Table of minimum direct gaps for crystals that contain silicon

The 13 crystals that contain silicon in this table are compared by minimum direct gaps. The calculations used PBE+D3(BJ) and were run in SIESTA 5.4.2. The crystal structures were relaxed beforehand with PBE. The mean atomic mass follows from the formula of each crystal and therefore does not depend on the calculations.

| crystal | structure | mean atomic mass (u) | minimum direct gap (eV) |
|---|---|---|---|
| SiO2 | P4_12_12 | 20.03 | 5.761 |
| Si3N4 | P31c | 20.04 | 4.648 |
| Si3N4 | P6_3/m | 20.04 | 4.338 |
| Si7GeC8 | P3m1 | 22.83 | 3.337 |
| Si2GeN4 | Cc | 26.40 | 3.382 |
| SiGeO4 | P2_1 | 27.45 | 4.411 |
| SiGeO4 | C2 | 27.45 | 4.186 |
| Zn2SiO4 | I-42d | 31.83 | 2.822 |
| SnSiO4 | I4_1md | 35.13 | 1.925 |
| MgZn3Si2Sn2N8 | C2 | 39.13 | 1.667 |
| SiSnC2 | P3m1 | 42.70 | 2.163 |
| La3AgSiS7 | P6_3 | 64.76 | 2.059 |
| Cu2HgSiSe4 | I-4 | 83.96 | 0.164 |

Crystals with a larger minimum direct gap tend to have a lower mean atomic mass. SiGeO4 (P2_1) and Si7GeC8 run against this tendency. Although the minimum direct gap of SiGeO4 (P2_1) is larger, 4.411 eV as against 3.337 eV, its mean atomic mass (27.45 u) is higher than that of Si7GeC8 (22.83 u).